The following table gives calculated values for 13 point defects in crystals that contain aluminium. The maximum shift of a host atom and defect formation energy were computed with PET-OMAD-S, and all runs were performed with UPET 0.3.1.

```
crystal    crystal structure                                                                      defect  max. shift of a host atom (Å)  defect formation energy (eV)
NaAlSi                P4/nmm  H interstitial, +0.75% biaxial strain in the (001) plane, cell of 25 atoms                           0.32                           0.4
SrAl2Si2               P-3m1                                            N interstitial, cell of 46 atoms                           0.30                          −0.2
Al8C3N4                 R-3m                            Al-on-C antisite (6-fold site), cell of 45 atoms                           0.27                           5.8
Al4Ni3                  C2/m                           Ni-on-Al antisite (site 2 of 2), cell of 35 atoms                           0.17                           2.6
Al3InC3                P-6m2                                            H interstitial, cell of 29 atoms                           0.16                          −0.5
Nb3Al5                  Pmmm                                  Al vacancy (site 2 of 4), cell of 31 atoms                           0.15                           1.1
TiTaAl6                 Cmmm                                                Ti vacancy, cell of 31 atoms                           0.13                           2.3
AlGaIn2O6              P-6m2                                         Ga-on-In antisite, cell of 30 atoms                           0.13                          −0.4
Al                       fcc                                            H interstitial, cell of 28 atoms                           0.11                           0.7
AlAs             zinc blende                                         As-on-Al antisite, cell of 54 atoms                           0.09                           2.9
AlTc2                 I4/mmm                                                Tc vacancy, cell of 26 atoms                           0.07                           2.5
Al2CuPt               P4/mmm                                         Pt-on-Cu antisite, cell of 32 atoms                           0.05                          −1.4
AlGeAsSe              P4/mmm                                         As-on-Ge antisite, cell of 32 atoms                           0.01                           0.5
```

Within this set of crystals, the maximum shift of a host atom gives no reliable indication of the defect formation energy. At the upper end of the range, the H interstitial in NaAlSi reaches a maximum shift of a host atom of 0.32 Å. At the lower end stands the As-on-Ge antisite in AlGeAsSe, with 0.01 Å. All defects considered are neutral. Their energies are given for atoms exchanged with the pure elements.